### Electron affinity, ionisation energy, band gap and surface energy for films with (11-20) faces: calculated values

The table below lists electron affinity, ionisation energy, band gap and surface energy for 16 films with (11-20) faces, all calculated with PBEsol in VASP.

```
crystal            crystal structure    film  electron affinity (eV)  ionisation energy (eV)  band gap (eV)  surface energy (J/m²)
Ga2AsP(11-20)                    R3m  11.8 Å                     4.2                     5.1          0.888                   0.76
InCuO2(11-20)                   R-3m   9.9 Å                     4.3                     4.6          0.287                   0.96
In5Sb3AsP(11-20)                 R3m   6.7 Å                     4.5                     4.8          0.273                   0.48
AlIn2P3(11-20)                  P3m1   8.1 Å                     4.1                     5.4          1.339                   0.72
HfSiC2(11-20)                    R3m   8.2 Å                     3.1                     3.8          0.738                   1.66
In3As2P(11-20)                  P3m1   6.4 Å                     4.6                     5.0          0.409                   0.62
AlGaO3(11-20)                    R3c   9.8 Å                     4.8                     7.1          2.266                   1.82
Cd2AsBr(11-20)                  P3m1   4.2 Å                     4.2                     5.3          1.106                   0.27
Sc2O3(11-20)                   P-3m1  10.1 Å                     1.8                     4.9          3.086                   1.61
In2SbAs(11-20)                   R3m   4.4 Å                     3.7                     5.0          1.253                   0.39
CsKBr2(11-20)                  P-3m1   4.7 Å                     1.7                     6.2          4.418                   0.16
NaSbTe2(11-20)                  R-3m   6.5 Å                     4.2                     4.4          0.173                   0.49
SnPb4TeSe4(11-20)                R3m   4.3 Å                     3.4                     4.7          1.271                   0.27
PbHCl(11-20)                P6_3/mmc   5.9 Å                     3.6                     4.2          0.536                   0.22
GaN(11-20)                      R-3m   9.4 Å                     3.8                     4.4          0.549                   1.69
HgCdSe2(11-20)                  P3m1   4.3 Å                     3.9                     5.7          1.749                   0.21
```

- For the band gap, the extremes are CsKBr2(11-20) (4.418 eV) and NaSbTe2(11-20) (0.173 eV).
- As a rule, crystals with a higher ionisation energy here also have a larger band gap, though not every pair follows it.
- Look at In5Sb3AsP(11-20) and HfSiC2(11-20) to see that the rule is not strict: In5Sb3AsP(11-20) has a higher ionisation energy (4.8 eV against 3.8 eV), but a smaller band gap (0.273 eV against 0.738 eV).
- Sc2O3(11-20) and Cd2AsBr(11-20) form one more exception. Although Cd2AsBr(11-20) has the higher ionisation energy (5.3 eV, compared with 4.9 eV for Sc2O3(11-20)), the band gap of Cd2AsBr(11-20) is smaller, at 1.106 eV against 3.086 eV.